For 7 single layers, the electron affinity, minimum direct gap and ionisation energy were computed at the PBEsol level with GPAW 26.7.0. The values are given in the table.

```
crystal	electron affinity (eV)	minimum direct gap (eV)	ionisation energy (eV)
CdGeCl6	5.003	2.7	7.66
Pt2SnSe6	4.449	1.3	5.48
B2SbN	4.439	0.2	4.54
SnPbCl4	4.341	2.8	6.66
Sc2Sb4Te9	4.237	0.8	4.96
ZnAl2S4	3.628	1.7	5.09
Bi	3.521	0.6	4.15
```

Across the table, the electron affinity and the ionisation energy mostly increased together. The comparison of B2SbN with ZnAl2S4 ran counter to this: an electron affinity of 4.439 eV against 3.628 eV came with an ionisation energy of 4.54 eV against 5.09 eV, so the ionisation energy of B2SbN was lower. The electron affinity ranged from 3.521 eV for Bi to 5.003 eV for CdGeCl6.